For 10 crystals of space group Pm, the mean nearest-neighbour distances were calculated with PBEsol, using GPAW, and are listed below. The column of mean atomic mass is derived from the formula alone.

<table>
<tr><th>crystal</th><th>mean atomic mass (u)</th><th>mean nearest-neighbour distance (Å)</th></tr>
<tr><td>Si5Ge2C</td><td>37</td><td>2.1507</td></tr>
<tr><td>Si7Sn</td><td>39</td><td>2.3756</td></tr>
<tr><td>Hf3SiGe2N8</td><td>59</td><td>1.8795</td></tr>
<tr><td>TiNi2PtSi4</td><td>59</td><td>2.3252</td></tr>
<tr><td>Cs4Pb4BrCl11</td><td>92</td><td>2.9463</td></tr>
<tr><td>Ni3PdPt2SiGe2</td><td>94</td><td>2.3575</td></tr>
<tr><td>CoNi3SiPb3</td><td>111</td><td>2.4141</td></tr>
<tr><td>InAg7AuSn</td><td>119</td><td>2.8544</td></tr>
<tr><td>Ge5Pb3</td><td>123</td><td>2.6131</td></tr>
<tr><td>Ta2Te2Se</td><td>139</td><td>2.6739</td></tr>
</table>

- Cs4Pb4BrCl11 shows the largest mean nearest-neighbour distance in the table, 2.9463 Å. The smallest mean nearest-neighbour distance, 1.8795 Å, belongs to Hf3SiGe2N8.
- Across the table, the mean atomic mass mostly increases with the mean nearest-neighbour distance.
- The tendency does not hold for Cs4Pb4BrCl11 compared with Ge5Pb3. Although the mean nearest-neighbour distance of Cs4Pb4BrCl11 is larger, at 2.9463 Å against 2.6131 Å, its mean atomic mass of 92 u is lower than the 123 u of Ge5Pb3.
- For Si7Sn and Ni3PdPt2SiGe2, the mean nearest-neighbour distance nearly coincides (2.3756 Å, 2.3575 Å), while the mean atomic mass separates them (39 u, 94 u).